### Results for films that contain titanium: ionisation energy and mean nearest-neighbour distance

For 10 films that contain titanium, we calculated ionisation energy and mean nearest-neighbour distance with PBEsol as implemented in VASP 6.6.1, and the results are collected below.

```
crystal           crystal structure                    film  ionisation energy (eV)  mean nearest-neighbour distance (Å)
Ti2C(001)                     Fd-3m                   4.3 Å                   3.852                                2.077
Ti2SO3(001)                       –   9 Å, S at the surface                   7.169                                1.898
Cs2TiBr2Cl4(110)               Imm2                   6.0 Å                   6.288                                2.635
TiGeO4(100)                  Pmn2_1                   5.8 Å                   7.970                                1.806
TiSiO4(010)                    Cmmm                   6.3 Å                   7.784                                1.785
Hf2Ti3O10(001)                    –  7 Å, Hf at the surface                   4.652                                1.913
ZrTiO4(010)                  P2_1/m                   3.8 Å                   7.599                                1.858
Ti2GeO6(001)                     C2                   5.9 Å                   6.958                                1.701
TiO2(100)                    rutile                   4.6 Å                   8.014                                1.816
HfTiO4(100)                    C2/m                   5.0 Å                   5.989                                1.941
```

The largest mean nearest-neighbour distance in the table belongs to Cs2TiBr2Cl4(110) (2.635 Å), the smallest to Ti2GeO6(001) (1.701 Å). For most of these crystals, a higher ionisation energy goes along with a smaller mean nearest-neighbour distance. The tendency does not hold for TiO2(100) compared with Ti2GeO6(001). Although the ionisation energy of TiO2(100) is higher, at 8.014 eV against 6.958 eV, its mean nearest-neighbour distance of 1.816 Å is larger than the 1.701 Å of Ti2GeO6(001). A further counterexample: Cs2TiBr2Cl4(110) has a higher ionisation energy than Hf2Ti3O10(001), 6.288 eV compared with 4.652 eV, and still its mean nearest-neighbour distance (2.635 Å) is larger than that of Hf2Ti3O10(001) (1.913 Å).